Calculated values of change in volume per atom and maximum atomic spin moment for 8 point defects in crystals that contain tantalum follow. All runs used r2SCAN in the unnamed plane-wave code.

```
crystal    crystal structure                      defect  change in volume (%)  max. spin moment of an atom (μB)
YTaO4                   C2/c  Ca-doped, cell of 24 atoms                   0.7                               0.1
TaInO4                  P2/c  Zn-doped, cell of 24 atoms                  -1.5                               0.1
Ta2O5                   Cmmm                      25% Sn                   2.3                               0.2
Ta3NbN4O4                 Cm                     8.33% C                   0.7                               0.4
TaNbV2O10                 Pm                        5% N                   0.2                               0.5
TaCo2            cubic Laves  Ir-doped, cell of 24 atoms                   1.7                               1.6
TaNb2Co3              P4/mmm   W-doped, cell of 24 atoms                  -0.7                               1.7
GdTaO4                  C2/c                     12.5% F                   2.1                               6.9
```

The change in volume per atom does not follow the maximum atomic spin moment in any clear way here.